Density of states near the Fermi level and formation energy computed for crystals that contain molybdenum

We calculated the density of states near the Fermi level and formation energy of 8 crystals that contain molybdenum with PBEsol, using VASP 6.6.1. The results are listed below. No calculation is needed for the mean atomic mass, since the formula determines it.

```
crystal,structure,DOS within 0.2 eV of the Fermi level (states/eV per atom),formation energy (eV/atom),mean atomic mass (u)
MoH,P4_2/mmc,0.537,0.10,48.5
NbMo2N3,I4/mmm,0.509,-0.60,54.5
MoSnS4,Cmmm,0.514,-0.32,57.1
V2Ru3MoSi3,Amm2,0.994,-0.46,65.0
Ni2MoSn,Heusler,1.102,0.06,83.0
AgMo7,Im-3m,0.881,0.26,97.4
Rh9Mo,P-6m2,1.415,-0.01,102.2
OsMo3,Pm-3n,1.014,0.00,119.5
```

The density of states near the Fermi level ranges from 0.509 states/eV per atom for NbMo2N3 to 1.415 states/eV per atom for Rh9Mo. There is a tendency for the density of states near the Fermi level to be higher when the mean atomic mass is higher. The tendency does not hold for NbMo2N3 and MoH. Although NbMo2N3 has a higher mean atomic mass (54.5 u against 48.5 u), its density of states near the Fermi level of 0.509 states/eV per atom is lower than the 0.537 states/eV per atom of MoH.